Crystals of space group Amm2: net spin moments per atom

For 13 crystals of space group Amm2 I calculated the net spin moments per atom with PBEsol, using GPAW, and collected the results in the table below. Only the mean atomic mass is not a result of the calculations, since it is just the formula weight divided by the number of atoms.

| crystal | mean atomic mass (u) | net moment per atom (μB) |
|---|---|---|
| Al3CoNi4Si2 | 43 | 0.034 |
| Zr2HfVSe8 | 87 | 0.084 |
| Ba2Sr2RhIrO8 | 62 | 0.090 |
| ZnCoCu4Pb2Se8 | 89 | 0.094 |
| CoIr3Ru2 | 140 | 0.145 |
| Co3NiSi3Ge | 49 | 0.145 |
| Ta2Co11NiMo2 | 79 | 0.152 |
| Zr4MnAl7 | 51 | 0.182 |
| Co4Si3Ge | 49 | 0.205 |
| MnAlBi2O6 | 60 | 0.397 |
| ZrHf2Cr3N6 | 57 | 0.640 |
| Co3Ni2Rh | 66 | 1.220 |
| Fe3Co2Ni7 | 58 | 1.310 |

The net spin moment per atom ranges from 0.034 μB for Al3CoNi4Si2 up to 1.310 μB for Fe3Co2Ni7. Sorting by net spin moment per atom doesn't put the mean atomic mass values in any recognisable order for this table.